Computed maximum atomic spin moment, volume per atom and density in crystals of space group F-43m

Shown below are 9 crystals of space group F-43m with their maximum atomic spin moment, volume per atom and density. All values were calculated with PBEsol using VASP.

```
crystal,max. spin moment of an atom (μB),volume per atom (Å³),density (g/cm³)
KEuHfNbO6,6.57,13.152,7.1
MnAgPtSn,3.78,16.601,11.9
MnGaAgPt,3.70,14.877,11.9
Al4FeHgO8,3.51,10.264,5.7
MgCr4CoO8,2.85,10.254,4.8
MnFeCoSn,2.83,12.713,9.4
CaRuPbBiO6,1.93,14.400,7.5
SrLaTiFeO6,0.93,11.143,6.4
MgTi4CdO8,0.37,11.251,4.8
```

Of the crystals in the table, MnAgPtSn has the largest volume per atom at 16.601 Å³, and MgCr4CoO8 has the smallest, at 10.254 Å³. The volume per atom generally follows the density. A higher density usually comes with a larger volume per atom, though not in every case. The trend does not hold everywhere. Compared with MgTi4CdO8, Al4FeHgO8 has a higher density (5.7 g/cm³ against 4.8 g/cm³), but its volume per atom is smaller (10.264 Å³ against 11.251 Å³). In g/cm³, density equals 1.6605 times the mean atomic mass in u divided by the volume per atom in Å³. Grouping the table shows a mean volume per atom of 11.744 Å³ among the 6 crystals that contain oxygen and of 14.730 Å³ among the remainder.